## Computed formation energy, mean nearest-neighbour distance, maximum zone-centre phonon frequency without LO shift and density across crystals that contain arsenic

Here are calculated values for 17 crystals that contain arsenic, covering formation energy, mean nearest-neighbour distance, maximum zone-centre phonon frequency without LO shift and density, obtained with SevenNet-l3i5 using SevenNet 0.13.0.

```
crystal        structure  formation energy (eV/atom)  mean nearest-neighbour distance (Å)  max. phonon at Γ, no LO shift (cm⁻¹)  density (g/cm³)
K3As5O9             P31m                     −1.4396                                1.941                                802.04            2.974
TlAg2AsO4          I-42m                     −0.7702                                2.054                                706.53            6.902
AlBSbAs             P3m1                      0.0648                                2.265                                579.69            4.593
MgBeSi2As4           I-4                     −0.2328                                2.360                                437.01            3.732
MnCrAs2           Pmc2_1                     −0.2676                                2.387                                239.82            7.278
Ga2InAsP2             Cm                     −0.3415                                2.432                                330.21            4.596
Na3AsS4          P-42_1c                     −0.7697                                2.470                                383.43            2.444
AlInAsP              R3m                     −0.3701                                2.493                                357.79            4.160
ZnCuAs      half-Heusler                      0.0028                                2.558                                148.64            6.568
Ta2AsP              Imm2                     −0.7273                                2.572                                337.75           11.496
In2AsP               R3m                     −0.2321                                2.606                                313.73            4.969
AlCuSnAs2           Pmmm                      0.1554                                2.626                                255.95            4.973
Sr3Si2As4           C2/c                     −0.8374                                2.634                                394.03            4.138
Mn2Cu2PbAs          P4mm                      0.1348                                2.640                                201.30            8.924
BaLaPd4As4          C2/m                     −0.8488                                2.669                                197.31            7.928
BaMo2As2          I4/mmm                     −0.5524                                2.748                                229.08            6.873
LiAg2As          Heusler                     −0.1849                                2.822                                276.42            7.145
```

As a rough rule in this table, the maximum zone-centre phonon frequency without LO shift is lower for crystals whose mean nearest-neighbour distance is larger, although not every pair follows it. One pair that goes against the trend is Sr3Si2As4 and MnCrAs2. The mean nearest-neighbour distance is 2.634 Å for Sr3Si2As4 and 2.387 Å for MnCrAs2, while the maximum zone-centre phonon frequency without LO shift is 394.03 cm⁻¹ and 239.82 cm⁻¹, so the maximum zone-centre phonon frequency without LO shift of Sr3Si2As4 is higher despite its larger mean nearest-neighbour distance.